**Calculated values: electron affinity and minimum direct gap of sheets that contain selenium**

The following 6 sheets that contain selenium are shown with electron affinity and minimum direct gap. The calculations used RPBE and were run in GPAW. All calculations start from structures relaxed with PBE+D3(BJ).

| crystal | form | electron affinity (eV) | minimum direct gap (eV) |
|---|---|---|---|
| SnSe2 | 2 layers | 5.13 | 1.01 |
| HfSeS | 2 layers | 4.92 | 1.62 |
| Bi2Se3 | single layer | 4.84 | 1.33 |
| MoTeSe | 4 layers | 4.33 | 1.28 |
| WSeS | 4 layers | 4.23 | 1.72 |
| WSe2 | single layer | 3.31 | 1.67 |

The minimum direct gap and the electron affinity tend to run opposite. A larger minimum direct gap usually comes with a smaller electron affinity. HfSeS and MoTeSe go against this. The minimum direct gap of HfSeS is larger, 1.62 eV against 1.28 eV. Yet its electron affinity is larger, 4.92 eV against 4.33 eV.